We calculate the mean nearest-neighbour distance, shear modulus, density of states near the Fermi level and longitudinal speed of sound of 10 crystals of space group P4/mmm with PBEsol, using GPAW 26.7.0, and collect the results in the table below.

| crystal | mean nearest-neighbour distance (Å) | shear modulus (GPa) | DOS within 0.2 eV of the Fermi level (states/eV per atom) | longitudinal speed of sound (km/s) |
|---|---|---|---|---|
| BaPbBi2 | 3.57 | 18.94 | 0.7 | 2.64 |
| LuGaIn2 | 3.08 | 32.34 | 0.4 | 3.48 |
| NbRhIr2 | 2.73 | 202.01 | 0.4 | 5.97 |
| NbMoGe4 | 2.71 | 133.23 | 0.3 | 6.34 |
| Ti2AlRu | 2.66 | 53.60 | 1.0 | 6.12 |
| Ti2CuRu | 2.63 | 66.86 | 1.0 | 5.95 |
| ZnPd | 2.63 | 57.95 | 0.2 | 4.86 |
| ZnNi | 2.48 | 71.88 | 0.3 | 5.49 |
| AlNi | 2.48 | 78.08 | 0.4 | 6.79 |
| Hf2TaNbC4 | 2.25 | 216.85 | 0.3 | 6.92 |

Sort the table by longitudinal speed of sound, and the shear modulus mostly increases along with it. Ti2AlRu does not fit this tendency: its longitudinal speed of sound is higher than that of ZnNi (6.12 km/s against 5.49 km/s), yet its shear modulus is lower, 53.60 GPa against 71.88 GPa. Compare AlNi and NbRhIr2 as well. Of the two, AlNi shows the higher longitudinal speed of sound, 6.79 km/s against 5.97 km/s, and still its shear modulus of 78.08 GPa is lower than the 202.01 GPa of NbRhIr2. Split the table into the 3 crystals that contain niobium and the rest. The mean shear modulus is 184.03 GPa in the first group and 54.24 GPa in the second.